**Calculated density and mean nearest-neighbour distance for crystals that contain antimony**

We run PBEsol calculations in Quantum ESPRESSO 7.5 on 10 crystals that contain antimony and collect their density and mean nearest-neighbour distance in the table below.

\begin{tabular}{lrr}
\hline
crystal & density (g/cm³) & mean nearest-neighbour distance (Å) \\
\hline
Al2BSb3 (I-4m2) & 4.7 & 2.500 \\
SrCaSb4O12 (P-31m) & 5.3 & 2.059 \\
AlIn5Sb6 (P3m1) & 5.5 & 2.778 \\
IrSbTe (Pca2\_1) & 11.1 & 2.648 \\
Li2NbSbO6 (Amm2) & 3.8 & 1.901 \\
Ga3BiSbP (P3m1) & 5.9 & 2.522 \\
Zr2CuSb3 (P-4m2) & 7.9 & 2.856 \\
In3Sb2P (I-4m2) & 5.5 & 2.703 \\
Sc4BiSb3 (Pm-3m) & 6.3 & 2.919 \\
Ga3SbAs2 (Imm2) & 5.4 & 2.481 \\
\hline
\end{tabular}

Mean nearest-neighbour distance and density tend to move together here: a larger mean nearest-neighbour distance usually comes with a higher density. One exception shows up with AlIn5Sb6 and IrSbTe: AlIn5Sb6 has the larger mean nearest-neighbour distance (2.778 Å against 2.648 Å), and still its density is lower, 5.5 g/cm³ against 11.1 g/cm³.